# Calculated Poisson's ratio, mean nearest-neighbour distance and bulk modulus for crystals of two elements

The Poisson's ratio, mean nearest-neighbour distance and bulk modulus of 17 crystals of two elements are given in the table. All of them were obtained from calculations with GFN1-xTB in tblite.

| crystal | structure | Poisson's ratio | mean nearest-neighbour distance (Å) | bulk modulus (GPa) |
|---|---|---|---|---|
| TaNb6 | I4/mmm | 0.3304 | 2.8922 | 110.0 |
| Nb7Au | Im-3m | 0.3232 | 2.8471 | 122.7 |
| TaW7 | P2/m | 0.2887 | 2.7617 | 312.4 |
| GaAs | NiAs type | 0.3896 | 2.7079 | 65.2 |
| SiSn5 | P-3m1 | 0.3769 | 2.7072 | 58.0 |
| Ge3Sn5 | P-43m | 0.3542 | 2.6624 | 63.3 |
| GeSn | P-3m1 | 0.3907 | 2.6060 | 54.7 |
| ZrS2 | Pca2_1 | 0.2928 | 2.5427 | 70.7 |
| Ge7Sn | P-43m | 0.3110 | 2.5221 | 69.5 |
| SiGe3 | P-4m2 | 0.2838 | 2.4800 | 72.9 |
| Si5Sn3 | C2/c | 0.3249 | 2.4519 | 76.3 |
| Si3Sn | C2/m | 0.3109 | 2.4508 | 83.6 |
| WS2 | P6_3/mmc | 0.2563 | 2.4171 | 63.3 |
| TiC | zinc blende | 0.3949 | 1.9809 | 183.6 |
| BAs | P-6m2 | 0.2866 | 1.9297 | 73.7 |
| BP | P6_3/mmc | 0.2825 | 1.8630 | 76.7 |
| BN | R3m | 0.2402 | 1.4462 | 125.7 |

Of the crystals in the table, TaW7 has the highest bulk modulus (312.4 GPa) and GeSn the lowest bulk modulus (54.7 GPa). There is no clear pattern linking the Poisson's ratio to the bulk modulus in these data.